The following table gives calculated band gap, minimum optical phonon frequency, density and lattice thermal conductivity at 300 K for 6 crystals that contain sulfur. The calculations used r2SCAN+D3(BJ) and were carried out in the unnamed code.

| crystal | structure | band gap (eV) | min. optical phonon at Γ (cm⁻¹) | density (g/cm³) | lattice thermal conductivity at 300 K (W/(m K)) |
|---|---|---|---|---|---|
| HfS2 | CdI2 type | 1.35 | 157.90 | 6.0 | 14 |
| HfS2 | R-3m | 1.27 | 155.62 | 5.9 | 13 |
| InS | R3m | 1.24 | 47.63 | 4.6 | 12 |
| InS | P-6m2 | 1.24 | 21.16 | 4.6 | 11 |
| MoS2 | P6_3/mmc | 1.00 | 31.89 | 5.0 | 69 |
| HfS2 | Fd-3m | 0.87 | 52.14 | 5.9 | 6 |

The table shows a positive tendency between minimum optical phonon frequency and density. A higher minimum optical phonon frequency mostly comes with a higher density. A counterexample: InS (R3m) (minimum optical phonon frequency 47.63 cm⁻¹, density 4.6 g/cm³) and MoS2 (minimum optical phonon frequency 31.89 cm⁻¹, density 5.0 g/cm³). The minimum optical phonon frequency of InS (R3m) is higher, yet its density is lower. The minimum optical phonon frequency spans a range from 21.16 cm⁻¹ for InS (P-6m2) up to 157.90 cm⁻¹ for HfS2 (CdI2 type).